The change in volume per atom and distance to the site's neighbours were calculated for 10 boron-doped crystals that contain carbon. The method is MACE-MPA-0. The program is MACE 0.3.16.

| crystal | crystal structure | defect | change in volume (%) | mean distance to neighbours (Å) |
|---|---|---|---|---|
| Si2GeSnC2 | Imm2 | B-doped, cell of 30 atoms | -2.2 | 1.6128 |
| Si4SnC | P3m1 | B-doped, −1.6% biaxial strain in the (0001) plane, cell of 24 atoms | 0.2 | 2.1364 |
| SnC | P6_3mc | B-doped, cell of 32 atoms | 0.4 | 2.2002 |
| Hf2Ti2CN3 | P4/mmm | B-doped, cell of 32 atoms | 0.6 | 2.2415 |
| TaNbC2 | R-3m | B-doped, cell of 28 atoms | 0.5 | 2.2728 |
| HfTa2C3 | I4/mmm | B-doped, cell of 30 atoms | 0.8 | 2.2959 |
| Zr2Hf2CN3 | R-3m | B-doped, cell of 32 atoms | 1.2 | 2.3277 |
| ZrHfCN | R3m | B-doped, cell of 28 atoms | 0.9 | 2.3353 |
| Zr2CN | P4/mmm | B-doped, cell of 32 atoms | 1.5 | 2.3628 |
| ZrHfC2 | R-3m | B-doped, cell of 28 atoms | 1.0 | 2.3876 |

The change in volume per atom and the distance to the site's neighbours tend to rise together. A larger change in volume per atom mostly goes with a larger distance to the site's neighbours. Compare B-doped Hf2Ti2CN3 and B-doped TaNbC2. B-doped Hf2Ti2CN3 has a larger change in volume per atom, 0.6 % against 0.5 %. Yet its distance to the site's neighbours is smaller, 2.2415 Å against 2.2728 Å.